**Crystals of space group R32 and their maximum zone-centre phonon frequency without LO shift, minimum optical phonon frequency and density**

Below you'll find 10 crystals of space group R32 with their maximum zone-centre phonon frequency without LO shift, minimum optical phonon frequency and density. These are calculated values. The method was SevenNet-0+D3(BJ), run in SevenNet.

| crystal | max. phonon at Γ, no LO shift (cm⁻¹) | min. optical phonon at Γ (cm⁻¹) | density (g/cm³) |
|---|---|---|---|
| CaZrAl2O6 | 795 | −201.01 | 4.725 |
| BaTiAl2O6 | 825 | −300.18 | 5.160 |
| SrZrAl2O6 | 804 | −224.01 | 5.321 |
| LaScAl2O6 | 771 | −202.41 | 5.396 |
| BaZrAl2O6 | 777 | −230.74 | 5.768 |
| BaAl2SnO6 | 745 | −217.88 | 6.026 |
| LaAl2SbO6 | 743 | −182.91 | 6.374 |
| NaLiBi2O6 | 617 | −185.73 | 6.960 |
| BaHfAl2O6 | 784 | −239.48 | 7.141 |
| LaAl2BiO6 | 738 | −95.20 | 7.632 |

The highest density belongs to LaAl2BiO6, with 7.632 g/cm³. The lowest belongs to CaZrAl2O6, with 4.725 g/cm³. Maximum zone-centre phonon frequency without LO shift and density mostly move in opposite directions. Where the maximum zone-centre phonon frequency without LO shift is higher, the density is usually lower. BaHfAl2O6 and BaAl2SnO6 go against this. BaHfAl2O6 has the higher maximum zone-centre phonon frequency without LO shift, 784 cm⁻¹ against 745 cm⁻¹. Yet its density is higher, 7.141 g/cm³ against 6.026 g/cm³. The phonon frequencies are listed in the table. Imaginary frequencies appear there with a negative sign. A structure with such a frequency is not stable in this form.